**Crystals that contain scandium compared by shear modulus, bulk modulus and c-axis lattice thermal conductivity at 300 K**

Here are 16 crystals that contain scandium, each with its shear modulus, bulk modulus and c-axis lattice thermal conductivity at 300 K as calculated by PET-OMAD-S. The calculations were run in UPET 0.3.1.

```
crystal             shear modulus (GPa)  bulk modulus (GPa)  c-axis lattice thermal conductivity at 300 K (W/(m K))
Sc2AlN3 (P-3m1)                  148.09               221.3                                                    19.1
ScAl2InN4 (R-3m)                 140.52               214.4                                                     8.1
YScAl2N4 (R-3m)                  125.16               203.8                                                     6.7
YSc3InN5 (R3m)                   122.82               184.3                                                     7.0
Sc2AlInN4 (R-3m)                 116.02               204.5                                                     5.4
Sc2InN3 (P-3m1)                  114.68               196.8                                                     9.2
YSc2InN4 (R-3m)                  113.66               177.1                                                     7.1
YSc2In2N5 (R-3m)                 110.59               178.2                                                     6.5
YScInN3 (P3m1)                    98.06               176.3                                                     7.3
Sc3GaInN5 (R3m)                   97.87               195.9                                                     4.7
ScGaN2 (R-3m)                     97.49               219.2                                                     9.8
Sc2GaInN4 (R-3m)                  88.26               197.0                                                     4.6
ScPO4 (I4_1/amd)                  83.71               157.7                                                    22.8
ScAl2Ga3N6 (P-4m2)                78.71               177.6                                                    34.4
LaScO3 (P-6m2)                    37.42               124.7                                                    16.4
RbScS2 (R-3m)                     31.89                51.3                                                     3.3
```

The c-axis lattice thermal conductivity at 300 K ranges from 3.3 W/(m K) for RbScS2 up to 34.4 W/(m K) for ScAl2Ga3N6. Knowing the c-axis lattice thermal conductivity at 300 K of a crystal here tells us little about its bulk modulus. On average, the c-axis lattice thermal conductivity at 300 K is 6.7 W/(m K) for the 9 crystals that contain indium and 16.1 W/(m K) for the remaining ones.